Calculations with LDA in CP2K were made for 9 crystals that contain oxygen, and the formation energy, density and mean nearest-neighbour distance obtained from them are listed below.

```
crystal             formation energy (eV/atom)  density (g/cm³)  mean nearest-neighbour distance (Å)
KScTi2O6 (Amm2)                         −3.257             4.06                                1.947
ZnIn2O4 (spinel)                        −1.737             6.83                                2.051
ZnSn3O4 (Amm2)                          −1.325             6.04                                2.081
FeSiGeO6 (P2)                           −1.894             2.98                                1.659
NiO (R-3m)                              −0.795             7.39                                2.033
ZnCuO2 (P4mm)                           −0.891             6.00                                1.939
La3Ti2N3O4 (I-4m2)                      −2.854             6.67                                2.123
KLaSn2O6 (I-42m)                        −2.325             6.65                                2.139
ZnO (wurtzite)                          −1.644             5.87                                1.955
```

The values of the density spanned the range between FeSiGeO6, with 2.98 g/cm³, and NiO, with 7.39 g/cm³. In most cases, a crystal with a larger mean nearest-neighbour distance than another also had a higher density. One exception was KLaSn2O6: its mean nearest-neighbour distance was larger than that of NiO (2.139 Å against 2.033 Å), yet its density, 6.65 g/cm³, was lower than the 7.39 g/cm³ of NiO. A similar mean nearest-neighbour distance did not mean a similar density. The crystals KScTi2O6 and ZnCuO2 had a mean nearest-neighbour distance of 1.947 Å and 1.939 Å, but a density of 4.06 g/cm³ and 6.00 g/cm³.

Calculations of this kind did not show whether all of these crystals could be made, and some of them existed only on paper.